## Crystals of space group I-42d that contain tellurium: lattice parameter a and minimum direct gap

In this example, 7 crystals of space group I-42d that contain tellurium are compared. Their lattice parameter a and minimum direct gap were calculated with PBE, using VASP 6.6.1.

| crystal | a (Å) | minimum direct gap (eV) |
|---|---|---|
| GaCuTe2 | 6.10 | 0.2 |
| La2CdTe4 | 9.49 | 0.5 |
| ZnCdTe2 | 6.41 | 0.8 |
| AlCuTe2 | 6.10 | 1.0 |
| MgCdTe2 | 6.56 | 1.4 |
| LiGaTe2 | 6.40 | 1.6 |
| LiAlTe2 | 6.41 | 2.4 |

The minimum direct gap does not follow the lattice parameter a in any clear way for the crystals listed here. The 3 crystals that contain cadmium have a mean lattice parameter a of 7.49 Å. For the others, a mean of 6.25 Å is found.